Calculated formation energy, band gap and mean nearest-neighbour distance of 12 crystals of 5 elements are given below. Method: PBEsol. Program: the unnamed code. The column of mean atomic mass follows directly from each formula.

| crystal | formation energy (eV/atom) | mean atomic mass (u) | band gap (eV) | mean nearest-neighbour distance (Å) |
|---|---|---|---|---|
| La2AuPt3Si2Sn2 (C2) | −0.801 | 135 | 0.0 | 2.6705 |
| Ge2BiSbTe4Se (Cm) | −0.110 | 118 | 0.0 | 2.8005 |
| Ni2PtRuSi2Ge2 (P1) | −0.523 | 77 | 0.0 | 2.3520 |
| YCd2BiBr2O4 (Pm) | −1.690 | 75 | 2.8 | 2.2736 |
| Al2GaTlBAs5 (R3m) | −0.030 | 71 | 0.0 | 2.3697 |
| MgCuAgSiSe4 (I-4) | −0.492 | 67 | 0.7 | 2.3862 |
| Al2InB3Sb3As3 (Cm) | 0.310 | 66 | 0.0 | 2.2849 |
| Al2Ga4In2As5N3 (Pm) | −0.207 | 61 | 0.0 | 2.1385 |
| GaB3Sb2AsP (Pm) | 0.217 | 56 | 0.0 | 2.1298 |
| ZnCu2SiSeS3 (Cm) | −0.539 | 49 | 1.0 | 2.2226 |
| Mg4AlIn3P4O20 (P1) | −2.355 | 29 | 3.3 | 1.6907 |
| Ti3Cu2P6TeO24 (R3) | −2.202 | 27 | 0.6 | 1.6247 |

Of the crystals listed, Ge2BiSbTe4Se has the largest mean nearest-neighbour distance and Ti3Cu2P6TeO24 the smallest. As a tendency, mean nearest-neighbour distance is larger in crystals whose mean atomic mass is higher. The tendency does not hold for Ni2PtRuSi2Ge2 and MgCuAgSiSe4. Although the mean atomic mass of Ni2PtRuSi2Ge2 (77 u) is higher than that of MgCuAgSiSe4 (67 u), its mean nearest-neighbour distance (2.3520 Å) is smaller than that of MgCuAgSiSe4 (2.3862 Å).